**Table of Fermi velocity and density of states near the Fermi level for crystals that contain gallium**

This table gives the Fermi velocity and density of states near the Fermi level of 14 crystals that contain gallium, as obtained from LDA calculations carried out in GPAW. We did not relax the structures again. They had already been relaxed with PBEsol. The mean atomic mass in the table is not a result of the calculations. It follows directly from the chemical formula.

```json
[
  {"crystal": "AlGaSbAs (C2/m)", "mean Fermi velocity (×10⁵ m/s)": 10.9, "mean atomic mass (u)": 73.35, "DOS within 0.2 eV of the Fermi level (states/eV per atom)": 0.344},
  {"crystal": "GaAlSb2 (Cm)", "mean Fermi velocity (×10⁵ m/s)": 10.0, "mean atomic mass (u)": 85.06, "DOS within 0.2 eV of the Fermi level (states/eV per atom)": 0.391},
  {"crystal": "Ga2AsP (R-3m)", "mean Fermi velocity (×10⁵ m/s)": 8.4, "mean atomic mass (u)": 61.34, "DOS within 0.2 eV of the Fermi level (states/eV per atom)": 0.465},
  {"crystal": "GaAgTeSe (Cm)", "mean Fermi velocity (×10⁵ m/s)": 6.9, "mean atomic mass (u)": 96.04, "DOS within 0.2 eV of the Fermi level (states/eV per atom)": 0.412},
  {"crystal": "GaTlTeSe (P4mm)", "mean Fermi velocity (×10⁵ m/s)": 6.5, "mean atomic mass (u)": 120.17, "DOS within 0.2 eV of the Fermi level (states/eV per atom)": 0.408},
  {"crystal": "GaInAsN (Pmm2)", "mean Fermi velocity (×10⁵ m/s)": 5.2, "mean atomic mass (u)": 68.37, "DOS within 0.2 eV of the Fermi level (states/eV per atom)": 0.241},
  {"crystal": "AlGaAsN (R3m)", "mean Fermi velocity (×10⁵ m/s)": 5.1, "mean atomic mass (u)": 46.41, "DOS within 0.2 eV of the Fermi level (states/eV per atom)": 0.158},
  {"crystal": "GaInSbP (R3m)", "mean Fermi velocity (×10⁵ m/s)": 3.9, "mean atomic mass (u)": 84.32, "DOS within 0.2 eV of the Fermi level (states/eV per atom)": 0.154},
  {"crystal": "GaFe2Au (Heusler)", "mean Fermi velocity (×10⁵ m/s)": 3.0, "mean atomic mass (u)": 94.60, "DOS within 0.2 eV of the Fermi level (states/eV per atom)": 0.982},
  {"crystal": "GaOs3 (Fm-3m)", "mean Fermi velocity (×10⁵ m/s)": 2.9, "mean atomic mass (u)": 160.10, "DOS within 0.2 eV of the Fermi level (states/eV per atom)": 1.025},
  {"crystal": "GaFe3 (Cu3Au type)", "mean Fermi velocity (×10⁵ m/s)": 2.5, "mean atomic mass (u)": 59.31, "DOS within 0.2 eV of the Fermi level (states/eV per atom)": 0.644},
  {"crystal": "GaFe2Co (Heusler)", "mean Fermi velocity (×10⁵ m/s)": 2.3, "mean atomic mass (u)": 60.09, "DOS within 0.2 eV of the Fermi level (states/eV per atom)": 1.154},
  {"crystal": "GaNi3 (Cu3Au type)", "mean Fermi velocity (×10⁵ m/s)": 2.1, "mean atomic mass (u)": 61.45, "DOS within 0.2 eV of the Fermi level (states/eV per atom)": 1.204},
  {"crystal": "GaRu3 (Fm-3m)", "mean Fermi velocity (×10⁵ m/s)": 2.0, "mean atomic mass (u)": 93.23, "DOS within 0.2 eV of the Fermi level (states/eV per atom)": 1.114}
]
```

Among the crystals in the table, AlGaSbAs has the highest Fermi velocity (10.9 ×10⁵ m/s) and GaRu3 has the lowest Fermi velocity (2.0 ×10⁵ m/s). Looking down the table, one sees that the Fermi velocity mostly runs opposite to the density of states near the Fermi level: crystals with a higher density of states near the Fermi level usually have a lower Fermi velocity. The trend does not hold for Ga2AsP and GaInSbP. Although Ga2AsP has the higher density of states near the Fermi level of the two (0.465 states/eV per atom against 0.154 states/eV per atom), its Fermi velocity is higher than that of GaInSbP (8.4 ×10⁵ m/s against 3.9 ×10⁵ m/s). Averaged over the 3 crystals that contain aluminium, the Fermi velocity is 8.7 ×10⁵ m/s. For the others, the mean is 4.2 ×10⁵ m/s.